### The defect formation energy and maximum shift of a host atom of aluminium interstitials

Using GPAW 26.7.0 and the PBEsol method, we computed the defect formation energy and maximum shift of a host atom for 11 aluminium interstitials, and the table gathers them in one place.

| crystal | crystal structure | defect | defect formation energy (eV) | max. shift of a host atom (Å) |
|---|---|---|---|---|
| AlAs | I-4m2 | Al interstitial, −1% biaxial strain in the (001) plane, cell of 33 atoms | 3.3 | 0.20 |
| AlCuSe2 | I-42d | Al interstitial, cell of 33 atoms | 2.8 | 2.27 |
| VAlC2 | R3m | Al interstitial, cell of 29 atoms | 0.3 | 0.21 |
| Al | hcp | Al interstitial, cell of 49 atoms | 2.7 | 1.38 |
| AlF3 | R-3c | Al interstitial, cell of 33 atoms | 20.9 | 0.28 |
| Al3SbAs2 | P3m1 | Al interstitial, cell of 25 atoms | 2.3 | 0.16 |
| AlInAs2 | P-4m2 | Al interstitial, +2.4% biaxial strain in the (001) plane, cell of 33 atoms | 2.7 | 0.12 |
| GaAlAs2 | P3m1 | Al interstitial, −0.8% biaxial strain in the (0001) plane, cell of 37 atoms | 1.9 | 2.52 |
| Al2GaAs3 | Imm2 | Al interstitial, cell of 31 atoms | 3.0 | 0.33 |
| Al2S3 | R-3c | Al interstitial, cell of 31 atoms | 3.0 | 0.38 |
| Al4GaAs5 | Imm2 | Al interstitial, cell of 31 atoms | 3.1 | 0.37 |

Among these crystals, no consistent link between the maximum shift of a host atom and the defect formation energy stands out. The defect formation energy ranges from 0.3 eV for the Al interstitial in VAlC2 up to 20.9 eV for the Al interstitial in AlF3. These defects carry no charge, and their energies are calculated for atoms exchanged with the pure elements.